We report the elastic constant C13, elastic constant C12 and shear modulus of 11 crystals that contain copper, calculated at the PET-OMat-S level with UPET 0.3.1.

\begin{tabular}{lrrrr}
\hline
crystal & structure & C13 (GPa) & C12 (GPa) & shear modulus (GPa) \\
\hline
CoNi2Cu2 & R3m & 100.00 & 127 & 77 \\
Sc2V2CuPt & P4/mmm & 90.04 & 80 & 33 \\
AlCoCu2 & P3m1 & 88.01 & 109 & 56 \\
Sc3HfCu8 & R3m & 76.80 & 82 & 42 \\
Co2CuAg & P-6m2 & 76.02 & 139 & 52 \\
ThCu2 & P6/mmm & 73.74 & 90 & 25 \\
Al2CuAg & R3m & 65.35 & 79 & 45 \\
LaCu2Si & R-3m & 57.52 & 63 & 37 \\
TaGaCu4O8 & I-4m2 & 48.99 & 103 & 34 \\
SrCu2S2 & I4/mmm & 47.50 & 33 & 27 \\
MnCuAgSiTe4 & I-4 & 37.34 & 40 & 17 \\
\hline
\end{tabular}

On the whole, the data show a positive tendency, with a higher elastic constant C12 mostly found alongside a higher shear modulus. Comparing LaCu2Si with ThCu2 illustrates a departure from the trend. With a shear modulus of 37 GPa against 25 GPa, LaCu2Si might be expected to follow the pattern, yet its elastic constant C12 of 63 GPa is lower than the 90 GPa found for ThCu2.